### Computed density and mean nearest-neighbour distance across crystals of space group Pm

Calculated density and mean nearest-neighbour distance for 10 crystals of space group Pm (r2SCAN, the unnamed code). Mean atomic masses were taken from the formulae and are not outputs of the runs.

\begin{tabular}{lrrr}
\hline
crystal & mean atomic mass (u) & density (g/cm³) & mean nearest-neighbour distance (Å) \\
\hline
GdLu4Y3O12 & 65.8 & 8.1 & 2.20 \\
CuAg3Pd2Sn2 & 104.7 & 10.2 & 2.78 \\
PdIr3Si3Ge & 105.0 & 11.9 & 2.41 \\
Ni4SiGe3 & 60.1 & 7.7 & 2.31 \\
Hf5WMo2N8 & 86.3 & 12.8 & 2.21 \\
MgZn3Se4 & 67.0 & 4.7 & 2.46 \\
ZrSi7C8 & 24.0 & 3.6 & 1.90 \\
Ni4Ru4Si5Ge3 & 62.3 & 7.8 & 2.36 \\
Ge3SnC4 & 48.1 & 6.0 & 1.81 \\
Ni4Si3Ge & 49.0 & 6.6 & 2.28 \\
\hline
\end{tabular}

The highest density in the table is that of Hf5WMo2N8 (12.8 g/cm³), the lowest that of ZrSi7C8 (3.6 g/cm³). The density broadly follows the mean atomic mass: a higher mean atomic mass usually comes with a higher density. Compare MgZn3Se4 with Ni4SiGe3: MgZn3Se4 has the higher mean atomic mass (67.0 u against 60.1 u) but the lower density (4.7 g/cm³ against 7.7 g/cm³). Volume per atom: 23.6 Å³ for MgZn3Se4, 12.9 Å³ for Ni4SiGe3. The extra room taken by each atom in MgZn3Se4 outweighs their greater mass, which makes it the less dense crystal.